## Films with (110) faces and their calculated ionisation energy, minimum direct gap, mean nearest-neighbour distance and surface energy

This table holds calculated values of the ionisation energy, minimum direct gap, mean nearest-neighbour distance and surface energy for 11 films with (110) faces, obtained with PBEsol in VASP.

| crystal | crystal structure | film | ionisation energy (eV) | minimum direct gap (eV) | mean nearest-neighbour distance (Å) | surface energy (J/m²) |
|---|---|---|---|---|---|---|
| CsI(110) | rock salt | 8.1 Å | 5.01 | 3.32 | 3.765 | 0.16 |
| RbBr(110) | CsCl type | 17.3 Å | 5.26 | 3.71 | 3.503 | 0.17 |
| CdTe(110) | zinc blende | 13.9 Å | 5.25 | 1.20 | 2.779 | 0.27 |
| NaCl(110) | rock salt | 7.9 Å | 6.30 | 4.36 | 2.707 | 0.35 |
| GaSb(110) | zinc blende | 4.3 Å | 4.83 | 1.23 | 2.607 | 0.47 |
| InAgSe2(110) | I-42d | 10.7 Å | 5.62 | 0.93 | 2.564 | 0.33 |
| HgS(110) | zinc blende | 8.4 Å | 5.54 | 0.71 | 2.480 | 0.22 |
| AlAs(110) | zinc blende | 18.1 Å | 5.35 | 1.45 | 2.448 | 0.82 |
| MgZnO2(110) | P4/mmm | 8.5 Å | 4.57 | 2.64 | 2.109 | 0.87 |
| ZnO(110) | zinc blende | 8.1 Å | 5.99 | 1.21 | 1.920 | 1.05 |
| LaVO4(110) | I4_1/amd | 5.3 Å | 7.20 | 3.33 | 1.821 | 0.65 |

The minimum direct gap is largest for NaCl(110), at 4.36 eV, and smallest for HgS(110), at 0.71 eV. Comparing the minimum direct gap with the mean nearest-neighbour distance, we see no consistent pattern in this table. CsI(110) and LaVO4(110) have nearly the same minimum direct gap, 3.32 eV and 3.33 eV, but their mean nearest-neighbour distance differs clearly: 3.765 Å against 1.821 Å.